The table gives lattice parameter a and elastic constant C12 for 18 crystals of the CsCl type, calculated with rev-vdW-DF2 in CP2K 2026.2.

| crystal | a (Å) | C12 (GPa) |
|---|---|---|
| LaZn | 3.7610 | 37.26 |
| YZn | 3.5592 | 47.83 |
| ScCd | 3.5200 | 61.95 |
| LuZn | 3.4624 | 54.61 |
| ScAg | 3.4127 | 74.86 |
| ScAl | 3.3670 | 69.69 |
| ScZn | 3.3327 | 61.51 |
| ZrZn | 3.3243 | 94.48 |
| ScCu | 3.2362 | 73.16 |
| HfOs | 3.2328 | 133.41 |
| HfRu | 3.2309 | 110.12 |
| TiOs | 3.0817 | 147.96 |
| GaRu | 3.0276 | 159.03 |
| AlIr | 3.0094 | 192.80 |
| AlRu | 3.0037 | 145.63 |
| OsSi | 2.9556 | 145.38 |
| RuSi | 2.9407 | 126.91 |
| AlNi | 2.8827 | 139.78 |

Where the lattice parameter a is larger, the elastic constant C12 is mostly lower. An exception is TiOs. Its lattice parameter a, 3.0817 Å, is larger than that of RuSi, 2.9407 Å, but its elastic constant C12, 147.96 GPa, is higher than the 126.91 GPa of RuSi. GaRu and AlNi are also an exception: GaRu has the larger lattice parameter a (3.0276 Å against 2.8827 Å), yet its elastic constant C12 is higher (159.03 GPa against 139.78 GPa).